# Table of elastic constant C44, elastic constant C12, net spin moment per atom and elastic constant C11: crystals with the Heusler structure

We calculated elastic constant C44, elastic constant C12, net spin moment per atom and elastic constant C11 for 13 crystals with the Heusler structure with r2SCAN, running the unnamed code. The values follow.

```
crystal  C44 (GPa)  C12 (GPa)  net moment per atom (μB)  C11 (GPa)
MnCo2Sb        114      140.3                     1.500     261.82
FeCo2Ge        136      166.4                     1.500     300.49
InFeCo2        105      132.7                     1.379     220.57
GaFeCo2        154      159.8                     1.293     283.32
AlFeCo2        163       65.1                     1.255     390.53
MnGaNi2        121      185.1                     1.187     118.89
MnNi2Sn         94      142.2                     1.116     173.11
MnGaCo2        158      153.3                     1.095     258.43
MnNi2Ge         90      169.4                     1.089     181.77
CrGaCo2        161      187.7                     0.776     270.26
TiAl2Pt         92      120.0                     0.559     221.64
TiCo2Sn        115      127.7                     0.500     259.31
Al2CoPt        121      142.6                     0.310     266.13
```

A higher elastic constant C11 tends to go with a higher elastic constant C44, though not without exceptions. The tendency fails for TiAl2Pt and MnGaNi2: elastic constant C11 221.64 GPa against 118.89 GPa, elastic constant C44 92 GPa against 121 GPa. The crystal with the higher elastic constant C11, TiAl2Pt, has the lower elastic constant C44. The elastic constant C11 falls at every step of AlFeCo2 390.53 GPa, GaFeCo2 283.32 GPa, InFeCo2 220.57 GPa, where a single element is replaced by the next one down its group.